Calculated band gaps of 7 crystals of space group R3m that contain sulfur. Method RPBE, program GPAW 26.7.0. Geometries come from a relaxation with PBEsol. The mean atomic mass is not calculated but taken from the formula.

```
crystal    mean atomic mass (u)  band gap (eV)
ScAgS2                     54.2           1.17
Al2CS                      24.5           0.89
FeBiS3                     72.2           0.00
CdZnS2                     60.5           1.56
CdHgS2                     94.3           0.36
Hg2SeS                    128.1           0.00
Co3Sn2SeS                  75.0           0.00
```

Where band gap is larger, mean atomic mass is mostly lower. For CdZnS2 the band gap is larger than for Al2CS (1.56 eV, 0.89 eV), but the mean atomic mass is higher (60.5 u, 24.5 u).